### Calculated density, c-axis Drude plasma energy and formation energy for crystals that contain niobium

Collected here are 10 crystals that contain niobium together with their density, c-axis Drude plasma energy and formation energy, as calculated in GPAW with PBEsol.

```
crystal,structure,density (g/cm³),c-axis Drude plasma energy (eV),formation energy (eV/atom)
NbAl3,I4/mmm,4.602,1.74,-0.4273
NbVCS,R3m,6.300,2.54,-0.8185
NbVBC,R3m,6.684,4.25,-0.5057
Nb2C,CdI2 type,7.961,3.25,-0.5647
TaNbC2,R3m,8.989,5.50,-0.0134
NbMo2,I4/mmm,9.871,6.93,-0.1122
HfNbC2,R-3m,10.583,5.95,-0.8418
Nb2W,P-3m1,12.234,8.02,-0.0467
TaNbMo,P3m1,12.241,7.64,-0.0856
HfNbWC3,P3m1,12.260,4.92,-0.5313
```

The highest c-axis Drude plasma energy belongs to Nb2W (8.02 eV) and the lowest to NbAl3 (1.74 eV). On the whole, the c-axis Drude plasma energy is higher where the density is higher, although the rule is not strict.

HfNbWC3 and NbMo2 provide a counterexample. The density of HfNbWC3 is higher (12.260 g/cm³ against 9.871 g/cm³), but the c-axis Drude plasma energy of HfNbWC3 is lower (4.92 eV against 6.93 eV). For TaNbMo and HfNbWC3, the densities nearly agree at 12.241 g/cm³ and 12.260 g/cm³, while the c-axis Drude plasma energies, 7.64 eV and 4.92 eV, are clearly apart.